# Calculated volume per atom, density and formation energy for a set of crystals that contain thallium

For 7 crystals that contain thallium, the volume per atom, density and formation energy given below were computed with GPAW at the PBE level. The mean atomic mass requires no calculation and is obtained from the chemical formula.

```
crystal   structure  volume per atom (Å³)  density (g/cm³)  formation energy (eV/atom)  mean atomic mass (u)
MgTl2C2       P-3m1                  17.4              8.7                      1.2438                  91.4
LiTlAg2      I4/mmm                  19.2              9.2                     -0.1064                 106.8
CsTlBrCl       P4mm                  43.1              4.4                     -1.4703                 113.2
Ga3TlAu2       Fmm2                  20.7             10.8                     -0.0860                 134.6
Tl4Br3Cl       Cmmm                  32.2              7.1                     -0.9168                 136.6
Y2InTl5      I4/mmm                  26.7             10.2                     -0.2810                 164.3
GaTl3Au2       Fmm2                  25.0             11.9                     -0.0255                 179.5
```

The formation energy ranges from -1.4703 eV/atom for CsTlBrCl to 1.2438 eV/atom for MgTl2C2. The data indicate an inverse tendency: where the volume per atom is larger, the formation energy is mostly lower. This tendency is not without exceptions. Although GaTl3Au2 has the larger volume per atom (25.0 Å³ against 19.2 Å³ for LiTlAg2), its formation energy of -0.0255 eV/atom is higher than that of LiTlAg2, -0.1064 eV/atom.